### Lattice parameter b and lattice parameter a of crystals of space group Pmn2_1 that contain phosphorus

I calculated the lattice parameter b and lattice parameter a of 6 crystals of space group Pmn2_1 that contain phosphorus with PBE+U, using VASP, and collect the results in the table below.

| crystal | b (Å) | a (Å) |
|---|---|---|
| Eu2Pd7P4 | 9.93 | 4.062 |
| Gd2Pd7P4 | 9.87 | 4.008 |
| Eu2Ni6PtP4 | 9.35 | 3.798 |
| PrGdNi7P4 | 9.22 | 3.751 |
| Gd2Fe7P4 | 9.31 | 3.725 |
| Gd2Ni7P4 | 9.17 | 3.719 |

The lattice parameter a and the lattice parameter b broadly go together in this table. A larger lattice parameter a usually comes with a larger lattice parameter b. This does not hold for PrGdNi7P4 and Gd2Fe7P4. Although PrGdNi7P4 has the larger lattice parameter a (3.751 Å against 3.725 Å), its lattice parameter b (9.22 Å) is smaller than that of Gd2Fe7P4 (9.31 Å). The calculated lattice parameter a is smallest for Gd2Ni7P4, with 3.719 Å, and largest for Eu2Pd7P4, with 4.062 Å. Splitting the table, the 3 crystals that contain nickel average 3.756 Å in lattice parameter a, while the others average 3.932 Å.